Crystals of two elements: calculated electron–phonon coupling constant, c-axis phonon-limited resistivity at 300 K and density of states near the Fermi level

Below, 15 crystals of two elements are listed together with their electron–phonon coupling constant, c-axis phonon-limited resistivity at 300 K and density of states near the Fermi level, which were obtained from r2SCAN calculations in the unnamed plane-wave code.

| crystal | structure | electron–phonon coupling λ | c-axis phonon-limited resistivity at 300 K (μΩ cm) | DOS within 0.2 eV of the Fermi level (states/eV per atom) |
|---|---|---|---|---|
| TaAs2 | I4/mmm | 1.0 | 17.10 | 0.43 |
| TiAl | NiAs type | 0.8 | 60.04 | 1.06 |
| RhTe | NiAs type | 0.7 | 22.66 | 0.59 |
| Nb2Mo | P-3m1 | 0.6 | 9.09 | 0.87 |
| AlB2 | P6/mmm | 0.5 | 3.55 | 0.12 |
| V2Al | I4/mmm | 0.4 | 112.75 | 0.82 |
| Al3Ag | P-3m1 | 0.4 | 5.16 | 0.32 |
| ZrCu | P4/nmm | 0.4 | 24.47 | 0.57 |
| Pt3Ru | P4/mmm | 0.4 | 13.44 | 1.24 |
| InAg3 | P-3m1 | 0.4 | 5.74 | 0.29 |
| Cu3Ge | I4/mmm | 0.3 | 9.20 | 0.24 |
| TaMo5 | P4/mmm | 0.3 | 6.04 | 0.52 |
| Sc2O | I4_1/amd | 0.3 | 40.09 | 0.58 |
| Nb2Mo3 | I4/mmm | 0.3 | 6.23 | 0.53 |
| Al2Cu | P-3m1 | 0.3 | 7.91 | 0.25 |

The highest density of states near the Fermi level in the table is found for Pt3Ru (1.24 states/eV per atom), the lowest for AlB2 (0.12 states/eV per atom). Where the c-axis phonon-limited resistivity at 300 K is higher, the density of states near the Fermi level is mostly higher too. This tendency is not followed by ZrCu and Nb2Mo. Although ZrCu has the higher c-axis phonon-limited resistivity at 300 K (24.47 μΩ cm, compared with 9.09 μΩ cm for Nb2Mo), its density of states near the Fermi level of 0.57 states/eV per atom is lower than the 0.87 states/eV per atom of Nb2Mo.